Crystals of four elements and their calculated band gap and effective hole mass

In the table below are the band gap and effective hole mass of 20 crystals of four elements. These values were not taken from elsewhere but calculated by us with SCAN in VASP. The structures used here were relaxed beforehand with PBE. We list the mean atomic mass only for reference, since it follows from the chemical formula and not from the calculations.

```
crystal       structure  mean atomic mass (u)  band gap (eV)  hole mass (mₑ)
Li2ZnSnS4           I-4                  40.8            2.5             0.6
Li2AlAgN2        Pmn2_1                  29.5            0.6             1.8
GeSn2Te2Se         P3m1                 107.4            0.4             0.1
K4AgAuSb2          C2/m                  88.1            1.3             1.3
Hf2GeSnO8          Immm                  56.4            2.4             1.7
Li2TaSbO6            R3                  41.3            3.4             2.2
SrSn2PbO6         I-42m                  62.8            1.8             1.6
ZnCd4Te3S2          R3m                  96.2            0.4             0.2
CdPbTeS             R3m                 119.8            0.5             0.4
Cs2Sn2Br3Cl3       Amm2                  84.9            1.3             0.2
BaZrAl2O6        P4/mmm                  37.9            2.1             2.0
ZnPb4Te3S2           Cm                 134.1            0.9             0.8
Ta2NbVO10            Pm                  47.6            1.8             2.4
Y2TaNbO8             P2                  48.3            3.9             1.8
MgPb2SeS2          Immm                  97.0            0.8             0.2
Li2CoRhO4          C2/m                  30.0            1.7             3.0
AlAgSeS              Cc                  61.5            1.9             0.6
LaLuTa2O8            C2                  67.0            4.4             1.9
Li2ZnSnS4        Pmn2_1                  40.8            2.2             0.8
BeCd2HgS4            Pm                  70.3            1.3             0.4
```

The effective hole mass ranges from 0.1 mₑ for GeSn2Te2Se up to 3.0 mₑ for Li2CoRhO4. The table suggests that a higher mean atomic mass goes, more often than not, with a smaller effective hole mass. Against this trend, LaLuTa2O8 combines a higher mean atomic mass than Li2ZnSnS4 (I-4) (67.0 u versus 40.8 u) with an effective hole mass that is larger (1.9 mₑ versus 0.6 mₑ). The mean effective hole mass of the 8 crystals that contain oxygen is 2.1 mₑ. The crystals that remain have a mean effective hole mass of 0.6 mₑ.